# Calculated volume per atom and Young's modulus for crystals that contain fluorine

Below are volume per atom and Young's modulus for 15 crystals that contain fluorine. Every value comes from PET-MAD-S 1.6 calculations done in UPET 0.3.1. Some of these crystals exist only on paper, and the calculations here do not show which of them can be made.

| crystal | structure | volume per atom (Å³) | Young's modulus (GPa) |
|---|---|---|---|
| Ag2BrF | R-3m | 18.8 | 31 |
| Na2BrF | P4/mmm | 20.5 | 41 |
| RbK3F4 | Cmmm | 19.7 | 48 |
| SrGeF6 | Fm-3m | 18.7 | 51 |
| KNaGeF6 | F-43m | 14.7 | 55 |
| AlSbP2F2 | P2/m | 19.2 | 57 |
| Sn3PbF8 | Pm-3m | 16.6 | 60 |
| Rb2MgF4 | I4/mmm | 16.1 | 64 |
| PbF2 | fluorite | 17.4 | 68 |
| ScH2F | P4/mmm | 15.3 | 71 |
| La4H2N3F | P2/m | 17.1 | 74 |
| Sr4H7F | P-43m | 16.4 | 75 |
| K2CaMgF6 | Fm-3m | 14.7 | 82 |
| Y4N3F3 | C2 | 15.9 | 92 |
| KWN2F | P4/mmm | 13.2 | 268 |

Crystals with a higher Young's modulus tend to have a smaller volume per atom, though not in every case. Not every pair follows the tendency. The Young's modulus of La4H2N3F is higher than that of KNaGeF6 (74 GPa versus 55 GPa), while its volume per atom of 17.1 Å³ is larger than the 14.7 Å³ of KNaGeF6.